Longitudinal speed of sound, Young's modulus and transverse speed of sound across crystals that contain silicon

This brief covers 13 crystals that contain silicon. The longitudinal speed of sound, Young's modulus and transverse speed of sound in the table come from my PBE calculations in VASP. Unlike the other columns, the mean atomic mass follows from the formula alone.

\begin{tabular}{lrrrrr}
\hline
crystal & structure & longitudinal speed of sound (km/s) & Young's modulus (GPa) & mean atomic mass (u) & transverse speed of sound (km/s) \\
\hline
ZrTaSi2 & Pmmm & 5.379 & 172.88 & 82.1 & 2.9 \\
ZrVSi2 & Pmmm & 6.168 & 137.48 & 49.6 & 3.1 \\
NbSi & Cmmm & 6.487 & 197.54 & 60.5 & 3.5 \\
Si4Ge3Sn & P-43m & 5.788 & 119.18 & 56.1 & 3.5 \\
Sc3GaSi & Pm-3m & 5.941 & 96.01 & 46.5 & 3.5 \\
NiRuSi2 & P2\_1 & 6.807 & 248.67 & 54.0 & 3.6 \\
Si3Sn & P-4m2 & 6.129 & 115.16 & 50.7 & 3.6 \\
Mg4SiSnO8 & F-43m & 7.847 & 199.29 & 26.6 & 4.3 \\
GeSiO3 & cubic perovskite & 8.634 & 321.67 & 29.7 & 4.9 \\
HfSi3O8 & P2/m & 8.903 & 396.93 & 32.6 & 5.2 \\
SiGe2C3 & Cm & 8.455 & 320.09 & 34.9 & 5.3 \\
Si7C & P-43m & 9.052 & 176.86 & 26.1 & 5.5 \\
SiC & P3m1 & 12.057 & 432.31 & 20.0 & 7.7 \\
\hline
\end{tabular}

Where the transverse speed of sound is higher, the longitudinal speed of sound is usually higher too. Compare Si4Ge3Sn with ZrVSi2: Si4Ge3Sn has the higher transverse speed of sound (3.5 km/s versus 3.1 km/s), but a longitudinal speed of sound (5.788 km/s) that is lower than that of ZrVSi2 (6.168 km/s).

The crystals that contain carbon, 3 in number, average 9.855 km/s in longitudinal speed of sound, while the rest average 6.808 km/s. The highest longitudinal speed of sound in the table belongs to SiC, at 12.057 km/s, and the lowest to ZrTaSi2, at 5.379 km/s.